## Table: mean nearest-neighbour distance and band gap of films that contain bismuth

The table lists the mean nearest-neighbour distance and band gap of 7 films that contain bismuth, calculated with LDA in GPAW.

```
crystal          crystal structure   film  mean nearest-neighbour distance (Å)  band gap (eV)
TlBiTeSe(11-20)                R3m  4.3 Å                                2.790            1.1
Bi2Se3(100)                   Pnma  5.8 Å                                2.726            0.9
BiSeI(010)                    Pnma  4.2 Å                                2.721            1.7
Bi3SbTe4S2(010)                 Cm  8.5 Å                                2.707            0.4
LuPtBi(110)           half-Heusler  4.6 Å                                2.663            0.0
Li2Bi2Se3S(100)               Imm2  8.4 Å                                2.659            0.6
ZnGaNiBi(11-20)               P3m1  4.1 Å                                2.371            0.0
```

The mean nearest-neighbour distance mostly increases along with the band gap, with some exceptions. One exception is BiSeI(010) compared with TlBiTeSe(11-20). Its band gap of 1.7 eV exceeds the 1.1 eV of TlBiTeSe(11-20), while its mean nearest-neighbour distance of 2.721 Å is smaller than the 2.790 Å of TlBiTeSe(11-20). The mean nearest-neighbour distance ranges from 2.371 Å for ZnGaNiBi(11-20) to 2.790 Å for TlBiTeSe(11-20).